## Crystals of two elements: calculated longitudinal speed of sound, estimated Vickers hardness and Poisson's ratio

For 12 crystals of two elements I calculated the longitudinal speed of sound, estimated Vickers hardness and Poisson's ratio with r2SCAN, running the calculations in VASP. The results are in the table that follows. The mean atomic mass is given by the formula and does not depend on the calculations.

```
crystal    structure  longitudinal speed of sound (km/s)  mean atomic mass (u)  estimated Vickers hardness (GPa)  Poisson's ratio
SiC3            Imm2                              14.158                 16.03                                42            0.135
SiC           P6_3mc                              12.451                 20.05                                31            0.154
SiC       I2_12_12_1                              11.124                 20.05                                21            0.206
SiGe              Cm                               6.605                 50.36                                10            0.205
SiGe            Pmm2                               6.549                 50.36                                 9            0.201
SiGe2           C2/m                               6.080                 57.78                                 9            0.206
SiGe7          P-43m                               5.549                 67.06                                 9            0.195
Si5Sn3          Amm2                               5.559                 62.07                                 7            0.242
GeSn            Pmma                               4.231                 95.67                                 5            0.244
AlSb     zinc blende                               4.869                 74.37                                 5            0.258
InAs        wurtzite                               4.146                 94.87                                 4            0.288
GeSn           P-3m1                               3.969                 95.67                                 4            0.279
```

I find the highest Poisson's ratio for InAs, 0.288, and the lowest for SiC3, 0.135. As a tendency, the estimated Vickers hardness falls as the Poisson's ratio rises in this table. The tendency does not hold for SiC (I2_12_12_1) and SiGe7. The Poisson's ratio of SiC (I2_12_12_1) is 0.206 and that of SiGe7 is 0.195, but the estimated Vickers hardness of SiC (I2_12_12_1), 21 GPa, is higher than the 9 GPa of SiGe7.